The formation energy and mean nearest-neighbour distance shown here were obtained from PBEsol calculations in VASP for 20 crystals that contain hafnium.

```
crystal,formation energy (eV/atom),mean nearest-neighbour distance (Å)
Zr2HfTiN4 (C2/m),-1.9442,2.198
Hf4Al2CO (P-3m1),-1.0723,2.406
HfTaNb2C2 (P3m1),-0.5960,2.194
ZrHfS4 (P4/mmm),-1.3194,2.664
HfSi2GeO8 (P3m1),-2.6546,1.659
LiScHf2O6 (Pmm2),-3.1960,1.996
Sc4ZrHfO10 (Amm2),-3.6335,2.036
Zr2HfC3 (P-3m1),-0.9656,2.320
ZrHfTiNbO8 (Pmmm),-3.1841,2.026
La2HfCoO6 (P4/mmm),-2.9440,2.080
Ca3Hf3Si2C2 (P-4m2),-0.2228,2.427
Hf2Pd (I4/mmm),-0.5298,2.846
Zr2HfSiO8 (R-3m),-3.0777,2.045
HfTaW2Si4 (Pmmm),-0.1442,2.561
KHf2InSe6 (Amm2),-0.8639,2.690
HfAl2PbO6 (R32),-2.6644,1.968
ZrHfTiN3 (Imm2),-1.9352,2.187
Sr3Hf2TaO9 (P-3m1),-3.2956,2.188
HfTiSn2O6 (Amm2),-2.4985,1.969
Hf2Ta3CN4 (Cm),-1.3396,2.183
```

HfTaW2Si4 had the highest formation energy of all the crystals, -0.1442 eV/atom, whereas the formation energy of Sc4ZrHfO10 was the lowest, -3.6335 eV/atom. I found that a larger mean nearest-neighbour distance usually went together with a higher formation energy. This did not hold for Sr3Hf2TaO9 and HfTiSn2O6. The mean nearest-neighbour distance of Sr3Hf2TaO9 was larger, 2.188 Å against 1.969 Å, yet its formation energy was lower, -3.2956 eV/atom against -2.4985 eV/atom. Another exception was Sc4ZrHfO10 compared with HfSi2GeO8. With 2.036 Å, Sc4ZrHfO10 had the larger mean nearest-neighbour distance (against 1.659 Å for HfSi2GeO8), yet we obtained a lower formation energy for Sc4ZrHfO10, -3.6335 eV/atom against -2.6546 eV/atom. Sr3Hf2TaO9 (2.188 Å) and Hf2Ta3CN4 (2.183 Å) were nearly matched in mean nearest-neighbour distance, but not in formation energy, where Sr3Hf2TaO9 had -3.2956 eV/atom and Hf2Ta3CN4 had -1.3396 eV/atom.